The table lists 10 crystals of space group P3m1 together with their band gap, shear modulus and elastic constant C13, calculated with PBE in GPAW 26.7.0.

```
crystal    band gap (eV)  shear modulus (GPa)  C13 (GPa)
TaNbC              0.000               127.64     129.46
HfMoC              0.000                58.63     122.28
Al2InP3            1.347                40.69      39.07
GaB2SbAs2          0.000                64.03      35.62
Ga3As2P            0.484                42.71      31.71
Zn3TeSeS           0.340                26.67      31.16
SiGeSn2            0.000                21.82      28.43
SiGe3Sn2           0.000                33.65      25.61
Zn3CdTe4           0.801                19.48      23.40
InCuTe2            0.000                16.20      21.89
```

Crystals with a higher shear modulus tend to have a higher elastic constant C13 as well. The tendency does not hold for GaB2SbAs2 and HfMoC. With a shear modulus of 64.03 GPa, GaB2SbAs2 exceeds HfMoC (58.63 GPa), but the elastic constant C13 of GaB2SbAs2, 35.62 GPa, is lower than that of HfMoC, 122.28 GPa. With respect to the shear modulus, the extremes are TaNbC at 127.64 GPa and InCuTe2 at 16.20 GPa.

It is common for PBE to give band gaps smaller than those measured.